# A comparison of distance to the site's neighbours and change in volume per atom in point defects in crystals that contain tellurium

The table gives calculated values of the distance to the site's neighbours and change in volume per atom for 13 point defects in crystals that contain tellurium. The calculations were done in MACE 0.3.16 with MACE-MPA-0+D3(BJ).

```
crystal      crystal structure                                                              defect  mean distance to neighbours (Å)  change in volume (%)
W4TeS7                    P3m1                                                              25% Bi                             2.69                  4.93
Ga8Te3Se5                 P3m1                                                            6.67% Sb                             2.62                  0.80
Ga2In2TeSe3               P3m1                                                              25% Ge                             2.59                  0.65
W3MoTe4Se4                P3m1                                          Br-doped, cell of 36 atoms                             2.66                  0.61
WMoTe2Se2                 P3m1                                           I-doped, cell of 36 atoms                             2.73                  0.47
Sb2Te2Se                  R-3m                                           S-doped, cell of 65 atoms                             2.94                 −0.17
Mo2TeSeS2                 P3m1  Nb-doped, −3% biaxial strain in the (0001) plane, cell of 24 atoms                             2.42                 −0.18
W2Mo2Te3Se5               P3m1                                           V-doped, cell of 36 atoms                             2.58                 −0.18
Sb4Te3Se3                   P1                                          Bi-doped, cell of 30 atoms                             3.10                 −0.49
GaIn3Te2Se2               P3m1                                                             12.5% I                             2.94                 −0.66
MgZn2Cd2Te5               Imm2                                                              10% As                             2.54                 −1.13
MgTe                  wurtzite                                                            5.56% Ga                             2.71                 −1.32
Rb2NiTe2                  Immm                                           P-doped, cell of 35 atoms                             2.22                 −1.36
```

The distance to the site's neighbours and the change in volume per atom do not seem to be related in any clear way for these crystals. W4TeS7 with 25% Bi and MgTe with 5.56% Ga have nearly the same distance to the site's neighbours (2.69 Å and 2.71 Å), but their change in volume per atom is clearly different, 4.93 % for W4TeS7 with 25% Bi and −1.32 % for MgTe with 5.56% Ga. For the crystals that contain tungsten, 4 in total, the mean change in volume per atom is 1.46 %. For the rest it is −0.43 %.